Log entry: surface energy and mean nearest-neighbour distance of films with (100) faces that contain carbon

Table of surface energy and mean nearest-neighbour distance for 11 films with (100) faces that contain carbon. The calculations were done in UPET with PET-OMAD-S.

```json
[
  {"crystal": "CsCSN(100)", "crystal structure": "Pnma", "film": "8.2 Å", "surface energy (J/m²)": 0.09, "mean nearest-neighbour distance (Å)": 1.778},
  {"crystal": "LiC(100)", "crystal structure": "Immm", "film": "7.3 Å", "surface energy (J/m²)": 0.55, "mean nearest-neighbour distance (Å)": 1.704},
  {"crystal": "Si2Ge2SnC(100)", "crystal structure": "Imm2", "film": "5.8 Å", "surface energy (J/m²)": 1.17, "mean nearest-neighbour distance (Å)": 2.084},
  {"crystal": "Nb4CN2(100)", "crystal structure": "I4/mmm", "film": "11.1 Å", "surface energy (J/m²)": 1.60, "mean nearest-neighbour distance (Å)": 2.123},
  {"crystal": "Ti4CN(100)", "crystal structure": "I-4m2", "film": "8.3 Å", "surface energy (J/m²)": 1.94, "mean nearest-neighbour distance (Å)": 2.038},
  {"crystal": "TiMoC(100)", "crystal structure": "I-4m2", "film": "8.5 Å", "surface energy (J/m²)": 2.22, "mean nearest-neighbour distance (Å)": 2.034},
  {"crystal": "Nb2CN(100)", "crystal structure": "Imm2", "film": "8.9 Å", "surface energy (J/m²)": 2.81, "mean nearest-neighbour distance (Å)": 2.136},
  {"crystal": "NbW2CN2(100)", "crystal structure": "C2", "film": "9.1 Å", "surface energy (J/m²)": 3.11, "mean nearest-neighbour distance (Å)": 2.108},
  {"crystal": "HfNb2C3(100)", "crystal structure": "C2/m", "film": "9.6 Å", "surface energy (J/m²)": 3.40, "mean nearest-neighbour distance (Å)": 2.164},
  {"crystal": "ZrHfC2(100)", "crystal structure": "P4/nmm", "film": "4.9 Å", "surface energy (J/m²)": 3.71, "mean nearest-neighbour distance (Å)": 2.249},
  {"crystal": "HfTa4C5(100)", "crystal structure": "C2/m", "film": "9.1 Å", "surface energy (J/m²)": 3.89, "mean nearest-neighbour distance (Å)": 2.111}
]
```

Of all crystals in the table, ZrHfC2(100) has the largest mean nearest-neighbour distance (2.249 Å) and LiC(100) the smallest mean nearest-neighbour distance (1.704 Å). Surface energy and mean nearest-neighbour distance tend to go up together here: where the surface energy is higher, the mean nearest-neighbour distance is mostly larger as well. Compare TiMoC(100) with Si2Ge2SnC(100): surface energy is 2.22 J/m² and 1.17 J/m², mean nearest-neighbour distance is 2.034 Å and 2.084 Å. So TiMoC(100) has the higher surface energy but the smaller mean nearest-neighbour distance.